### The electron affinity, ionisation energy and minimum direct gap of films that contain lead

This table collects the calculated electron affinity, ionisation energy and minimum direct gap of 10 films that contain lead. All values come from HSE06 calculations carried out in VASP. Before these calculations, the crystal structures were relaxed with PBEsol.

```json
[
  {"crystal": "Pb3SeS2(11-20)", "crystal structure": "P-3m1", "film": "4.2 Å", "electron affinity (eV)": 2.9, "ionisation energy (eV)": 5.23, "minimum direct gap (eV)": 2.50},
  {"crystal": "Sn2PbS3(11-20)", "crystal structure": "P-3m1", "film": "4.1 Å", "electron affinity (eV)": 3.1, "ionisation energy (eV)": 5.20, "minimum direct gap (eV)": 2.21},
  {"crystal": "SnPbTeS(11-20)", "crystal structure": "R3m", "film": "4.3 Å", "electron affinity (eV)": 3.2, "ionisation energy (eV)": 5.01, "minimum direct gap (eV)": 1.88},
  {"crystal": "Pb2SeS(110)", "crystal structure": "P4/mmm", "film": "12.0 Å", "electron affinity (eV)": 3.1, "ionisation energy (eV)": 4.63, "minimum direct gap (eV)": 1.54},
  {"crystal": "Pb2TeSe(11-20)", "crystal structure": "R-3m", "film": "8.9 Å", "electron affinity (eV)": 3.6, "ionisation energy (eV)": 5.02, "minimum direct gap (eV)": 1.46},
  {"crystal": "SnPb4Se5(010)", "crystal structure": "R-3m", "film": "8.6 Å", "electron affinity (eV)": 3.5, "ionisation energy (eV)": 4.80, "minimum direct gap (eV)": 1.36},
  {"crystal": "Pb4TeSe2S(110)", "crystal structure": "P4mm", "film": "12.3 Å", "electron affinity (eV)": 3.4, "ionisation energy (eV)": 4.68, "minimum direct gap (eV)": 1.27},
  {"crystal": "PbSe(001)", "crystal structure": "rock salt", "film": "9.3 Å", "electron affinity (eV)": 3.5, "ionisation energy (eV)": 4.68, "minimum direct gap (eV)": 1.17},
  {"crystal": "PbTe(001)", "crystal structure": "rock salt", "film": "16.1 Å", "electron affinity (eV)": 3.6, "ionisation energy (eV)": 4.77, "minimum direct gap (eV)": 1.17},
  {"crystal": "SnPb2Te2Se(10-10)", "crystal structure": "P-3m1", "film": "11.5 Å", "electron affinity (eV)": 4.0, "ionisation energy (eV)": 4.64, "minimum direct gap (eV)": 0.71}
]
```

Of the crystals listed, Pb3SeS2(11-20) has the largest minimum direct gap (2.50 eV) and SnPb2Te2Se(10-10) the smallest minimum direct gap (0.71 eV). On the whole, a larger minimum direct gap goes with a smaller electron affinity.

Pb2TeSe(11-20) is an exception: its minimum direct gap is larger than that of Pb4TeSe2S(110) (1.46 eV against 1.27 eV), yet its electron affinity is larger (3.6 eV against 3.4 eV). The mean minimum direct gap is 1.88 eV for the 5 crystals that contain sulfur and 1.17 eV for the remainder.